Calculations with PBE in VASP gave the elastic constant C33 and formation energy listed here for 13 crystals that contain aluminium.

```
crystal     structure  C33 (GPa)  formation energy (eV/atom)
YAlP2            P3m1     104.41                     -0.7362
Al2CoNi        I4/mmm     191.47                     -0.6092
Al4AsP3           R3m     156.58                     -0.5878
Al4GaSbAs4        R3m     125.76                     -0.3693
Al3NiCu2        P-3m1     266.95                     -0.3550
AlGaIn2As4      P-4m2      81.84                     -0.3093
Al2AsP           R-3m     147.09                     -0.2744
Al3NiAg2       P4/mmm     108.94                     -0.2295
TiAlC2           R-3m     324.53                     -0.1295
AlGaIn2Sb4        R3m      81.71                     -0.1259
LiAl3          I4/mmm     101.53                     -0.0937
TaAl             R-3m     304.64                     -0.0737
AlH3             R-3c     112.83                     -0.0037
```

The lowest formation energy in the table belonged to YAlP2 (-0.7362 eV/atom), the highest to AlH3 (-0.0037 eV/atom). No clear relation between elastic constant C33 and formation energy showed up in this table. Across the table, the 3 crystals that contain phosphorus had a mean formation energy of -0.5328 eV/atom, and the others one of -0.2299 eV/atom.